# Point defects in crystals that contain tantalum: calculated density of states near the Fermi level and defect formation energy

Listed below are 13 point defects in crystals that contain tantalum together with their density of states near the Fermi level and defect formation energy, as calculated with LDA in GPAW.

```
crystal      crystal structure                                                                                      defect  DOS within 0.4 eV of the Fermi level (states/eV per atom)  defect formation energy (eV)
TaNbVN3                   P3m1                                                          V-on-Ta antisite, cell of 24 atoms                                                        0.2                           0.2
TaNbN2                   P-6m2                                                                Ta vacancy, cell of 35 atoms                                                        0.2                           3.9
Ta2NbC3                  P-3m1                                                                Nb vacancy, cell of 23 atoms                                                        0.3                           5.0
TaB2                    P6/mmm                                                            H interstitial, cell of 25 atoms                                                        0.3                           2.3
TaSiC2                    P3m1                                                   C vacancy (site 4 of 6), cell of 35 atoms                                                        0.3                           2.2
TiTaAl6                   Cmmm  Ti-on-Al antisite (site 3 of 3), +1.5% biaxial strain in the (001) plane, cell of 32 atoms                                                        0.4                           0.4
TaWMo3P5                  P3m1                                                  Mo vacancy (site 1 of 3), cell of 29 atoms                                                        0.4                           2.6
Ta6CN2                    P312                                                            N interstitial, cell of 28 atoms                                                        0.4                          -1.2
TaWMoP3                   P3m1                                                            O interstitial, cell of 25 atoms                                                        0.4                           1.0
Ti4TaNb2Al9               Pmmm                                           Al-on-Ti antisite (site 2 of 4), cell of 32 atoms                                                        0.6                           0.2
Ti2TaRu3                P4/mmm                                                         Ru-on-Ti antisite, cell of 24 atoms                                                        0.7                           2.7
TaNbRu6                 P4/mmm                                        Ru vacancy (next to 4 Nb and 8 Ru), cell of 31 atoms                                                        1.1                           2.6
TiTaCo6                 P4/mmm                                        Co vacancy (next to 8 Co and 4 Ti), cell of 31 atoms                                                        1.2                           2.5
```

Of the crystals in the table, the Nb vacancy in Ta2NbC3 has the highest defect formation energy, at 5.0 eV, and the N interstitial in Ta6CN2 the lowest, at -1.2 eV. The density of states near the Fermi level does not follow the defect formation energy in any recognisable way across this set.

We treat the defects as neutral, and take the pure elements as the source and sink of the exchanged atoms.